## Crystals of space group Pnnm: lattice parameter a and lattice parameter b

The table below lists the lattice parameter a and lattice parameter b of 11 crystals of space group Pnnm, calculated with r2SCAN+rVV10 in VASP.

```
crystal  a (Å)  b (Å)
RuSb2    5.967   6.70
FeTe2    5.226   6.22
FeS2     4.418   5.39
FeSe2    4.770   5.74
Mg2C3    5.256   6.38
RuP2     5.106   5.89
PbO2     4.978   5.00
WSb2     6.456   7.02
RuAs2    5.428   6.19
NiAs2    4.743   5.76
RuSe2    4.888   5.97
```

WSb2 has the largest lattice parameter a in the table, 6.456 Å, and FeS2 the smallest, 4.418 Å. There is a general tendency for the lattice parameter a and the lattice parameter b to rise together, though not in every case. Compare PbO2 and NiAs2: the lattice parameter a is larger for PbO2 (4.978 Å, against 4.743 Å), but the lattice parameter b is smaller (5.00 Å, against 5.76 Å). The lattice parameter a rises steadily along the series RuP2 5.106 Å, RuAs2 5.428 Å, RuSb2 5.967 Å, in which one element descends its group of the periodic table. On average, the lattice parameter a is 4.805 Å for the 3 crystals that contain iron and 5.353 Å for the remaining ones.